Calculated values only: maximum zone-centre phonon frequency without LO shift, elastic constant C44, Debye temperature and elastic constant C12 of 13 crystals of three elements, obtained with SevenNet at the SevenNet-l3i5 level.

<table>
<tr><th>crystal</th><th>structure</th><th>max. phonon at Γ, no LO shift (cm⁻¹)</th><th>C44 (GPa)</th><th>elastic Debye temperature (K)</th><th>C12 (GPa)</th></tr>
<tr><td>BaSiO3</td><td>cubic perovskite</td><td>488</td><td>196.0</td><td>598.78</td><td>170.2</td></tr>
<tr><td>PtIrSi</td><td>half-Heusler</td><td>303</td><td>46.5</td><td>239.83</td><td>201.2</td></tr>
<tr><td>Ta2MnFe</td><td>P4/mmm</td><td>249</td><td>28.0</td><td>214.49</td><td>188.0</td></tr>
<tr><td>ZrRu3B2</td><td>P6/mmm</td><td>622</td><td>100.2</td><td>437.97</td><td>200.8</td></tr>
<tr><td>Al2Co2Pt</td><td>I4/mmm</td><td>341</td><td>78.4</td><td>354.32</td><td>155.4</td></tr>
<tr><td>ScInO3</td><td>R-3c</td><td>603</td><td>56.8</td><td>442.75</td><td>163.1</td></tr>
<tr><td>ReMoO6</td><td>P4/mmm</td><td>798</td><td>54.1</td><td>601.07</td><td>43.8</td></tr>
<tr><td>TaNbN2</td><td>P4/mmm</td><td>495</td><td>1.5</td><td>253.02</td><td>366.8</td></tr>
<tr><td>Hf3InN4</td><td>Pm-3m</td><td>439</td><td>77.5</td><td>417.96</td><td>178.8</td></tr>
<tr><td>ZrSiC2</td><td>R3m</td><td>735</td><td>27.2</td><td>480.00</td><td>109.2</td></tr>
<tr><td>LiPtSi</td><td>half-Heusler</td><td>416</td><td>14.3</td><td>161.85</td><td>103.3</td></tr>
<tr><td>ZrSnSe3</td><td>R3m</td><td>214</td><td>6.6</td><td>156.59</td><td>41.4</td></tr>
<tr><td>Zn6TeS5</td><td>P3m1</td><td>319</td><td>16.9</td><td>268.14</td><td>49.9</td></tr>
</table>

Of all entries, ReMoO6 has the highest maximum zone-centre phonon frequency without LO shift (798 cm⁻¹) and ZrSnSe3 the lowest (214 cm⁻¹). A higher Debye temperature tends to come with a higher maximum zone-centre phonon frequency without LO shift in this set. Not every pair fits. BaSiO3 has 598.78 K for the Debye temperature and ZrRu3B2 has 437.97 K, but the maximum zone-centre phonon frequency without LO shift of BaSiO3 (488 cm⁻¹) is lower than that of ZrRu3B2 (622 cm⁻¹). The Debye temperature hardly separates BaSiO3 (598.78 K) from ReMoO6 (601.07 K), yet the maximum zone-centre phonon frequency without LO shift does: 488 cm⁻¹ against 798 cm⁻¹.